Listed below are the density of states near the Fermi level, density and volume per atom of 7 crystals of space group Cmmm, as obtained from calculations at the WC level with Quantum ESPRESSO 7.5. Unlike the other columns, the mean atomic mass is not a result of the calculations but is obtained from the formula of each crystal.

| crystal | DOS within 0.2 eV of the Fermi level (states/eV per atom) | density (g/cm³) | mean atomic mass (u) | volume per atom (Å³) |
|---|---|---|---|---|
| Y3HfN4 | 0.14 | 7.74 | 62.65 | 13.4 |
| Al3Cu | 0.35 | 4.09 | 36.12 | 14.7 |
| NbCoO4 | 0.35 | 5.91 | 35.97 | 10.1 |
| Y3ZrN4 | 0.15 | 6.33 | 51.75 | 13.6 |
| TiSi | 0.55 | 4.43 | 37.98 | 14.2 |
| TiAl3 | 0.54 | 3.36 | 32.20 | 15.9 |
| Y3TiN4 | 0.19 | 5.96 | 46.33 | 12.9 |

Among the crystals in the table, TiAl3 has the largest volume per atom, at 15.9 Å³, and NbCoO4 has the smallest volume per atom, at 10.1 Å³. Crystals with a higher density tend to have a smaller volume per atom, although the trend is not without exceptions. An exception is Y3HfN4. Its density (7.74 g/cm³) is higher than that of NbCoO4 (5.91 g/cm³), yet its volume per atom, 13.4 Å³, is larger than the 10.1 Å³ of NbCoO4. The higher density of Y3HfN4 despite its larger volume per atom is explained by its heavier atoms: the mean atomic mass is 62.65 u, compared with 35.97 u for NbCoO4. For NbCoO4 the density is 5.91 g/cm³, for Y3TiN4 it is 5.96 g/cm³, practically the same. Their volume per atom, however, is 10.1 Å³ and 12.9 Å³ respectively.